Density, mean nearest-neighbour distance and formation energy for a set of crystals of space group Cm

The density, mean nearest-neighbour distance and formation energy of 13 crystals of space group Cm are listed below. They were computed with GPAW, using r2SCAN. The mean atomic mass in the table was not calculated. It is taken from the formula.

| crystal | density (g/cm³) | mean nearest-neighbour distance (Å) | formation energy (eV/atom) | mean atomic mass (u) |
|---|---|---|---|---|
| Ge5SnC6 | 6.076 | 1.9873 | 0.4212 | 46.2 |
| Zn2CdHg3Te6 | 6.779 | 2.7254 | -0.3816 | 134.2 |
| MgZn2Al3Sb3Te3 | 4.583 | 2.6544 | -0.4808 | 82.0 |
| WMoSbAsP2 | 8.696 | 2.4241 | -0.1404 | 89.7 |
| MgTiSe3 | 4.452 | 2.5186 | -1.2426 | 61.8 |
| Si5PbC6 | 5.061 | 1.9082 | 0.0637 | 35.0 |
| MnCdS2 | 4.103 | 2.4419 | -0.9586 | 57.9 |
| TaNbW2As8 | 9.764 | 2.5783 | -0.3313 | 103.4 |
| HfTiSi3Ge | 6.759 | 2.5443 | -0.5050 | 63.9 |
| Al5Ga3As8 | 4.270 | 2.4584 | -0.5665 | 59.0 |
| Mg2SiGeO6 | 3.875 | 1.7540 | -2.6412 | 24.5 |
| CaMg2CdTe4 | 4.029 | 2.8363 | -1.0515 | 88.9 |
| W2GeSn3 | 11.972 | 2.7865 | 0.4040 | 132.7 |

Crystals with a larger mean nearest-neighbour distance mostly have a higher mean atomic mass as well. There are exceptions. MgTiSe3 does not fit the pattern when set beside WMoSbAsP2. Its mean nearest-neighbour distance is larger (2.5186 Å against 2.4241 Å). Its mean atomic mass is lower (61.8 u against 89.7 u). The mean nearest-neighbour distance ranges from 1.7540 Å for Mg2SiGeO6 to 2.8363 Å for CaMg2CdTe4.